The table lists the maximum zone-centre phonon frequency without LO shift, density and minimum optical phonon frequency of 8 crystals of space group Amm2, calculated with PBE+D3(BJ) in the unnamed plane-wave code. The mean atomic mass is derived from the formula alone.

<table>
<tr><th>crystal</th><th>mean atomic mass (u)</th><th>max. phonon at Γ, no LO shift (cm⁻¹)</th><th>density (g/cm³)</th><th>min. optical phonon at Γ (cm⁻¹)</th></tr>
<tr><td>Au2IF</td><td>135</td><td>258</td><td>10.5</td><td>64.0</td></tr>
<tr><td>Au2ICl</td><td>139</td><td>231</td><td>8.6</td><td>54.5</td></tr>
<tr><td>La2I3Cl3</td><td>96</td><td>213</td><td>5.1</td><td>54.1</td></tr>
<tr><td>Au2IBr</td><td>150</td><td>193</td><td>8.9</td><td>45.4</td></tr>
<tr><td>GaB5P3N3</td><td>22</td><td>1573</td><td>2.8</td><td>-209.6</td></tr>
<tr><td>AlB5P3N3</td><td>18</td><td>1571</td><td>2.4</td><td>-250.2</td></tr>
<tr><td>InB5P3N3</td><td>25</td><td>1619</td><td>3.2</td><td>-250.5</td></tr>
<tr><td>CaHgH3F</td><td>44</td><td>1400</td><td>5.0</td><td>-1420.4</td></tr>
</table>

Crystals with a higher mean atomic mass tend to have a higher density, though not in every case. One exception is Au2ICl. It has a higher mean atomic mass than Au2IF, 139 u against 135 u, but a lower density, 8.6 g/cm³ against 10.5 g/cm³. Because density is the mean atomic mass divided by the volume per atom, the larger volume per atom of Au2ICl decides the comparison. It is 26.704 Å³, against 21.257 Å³ for Au2IF, so Au2ICl is the less dense of the two in spite of its heavier atoms. At 10.5 g/cm³, the density of Au2IF is the highest in the table. That of AlB5P3N3, at 2.4 g/cm³, is the lowest. Averaged over the 3 crystals that contain gold, the density is 9.3 g/cm³, against 3.7 g/cm³ for the rest. In the table of phonon frequencies, a negative value denotes an imaginary frequency. Such a mode shows that the structure is not stable in this form. The calculations do not establish that each of these crystals can be made, and some exist only on paper.